We computed Young's modulus, volume per atom and elastic constant C13 with SevenNet-l3i5 in SevenNet 0.13.0 for 8 crystals of space group P4/mmm that contain oxygen, and the table gives the results.

| crystal | Young's modulus (GPa) | volume per atom (Å³) | C13 (GPa) |
|---|---|---|---|
| LaLuAl2O6 | 282 | 10.5 | 135 |
| TaPbNO2 | 261 | 13.6 | 107 |
| BaSr2Hf3O9 | 242 | 14.4 | 78 |
| CaHf2SnO6 | 209 | 14.0 | 82 |
| Ba2MnSnO6 | 208 | 13.8 | 74 |
| SrHf2SnO6 | 206 | 14.2 | 84 |
| BaHf2SnO6 | 202 | 14.5 | 86 |
| Ba2RuPbO6 | 162 | 15.1 | 53 |

If you compare crystals two at a time, the one with the larger volume per atom mostly has the lower Young's modulus. The tendency does not hold for BaSr2Hf3O9 and Ba2MnSnO6. The volume per atom is 14.4 Å³ for BaSr2Hf3O9 and 13.8 Å³ for Ba2MnSnO6, while the Young's modulus is 242 GPa and 208 GPa respectively, so the Young's modulus of BaSr2Hf3O9 is higher.

Of all entries, Ba2RuPbO6 has the largest volume per atom, at 15.1 Å³, and LaLuAl2O6 the smallest, at 10.5 Å³. Here the volume per atom increases step by step as one element moves down its group: CaHf2SnO6 14.0 Å³, SrHf2SnO6 14.2 Å³, BaHf2SnO6 14.5 Å³. Among the crystals that contain barium, 4 in number, the mean volume per atom is 14.4 Å³. For the other crystals it is 13.1 Å³.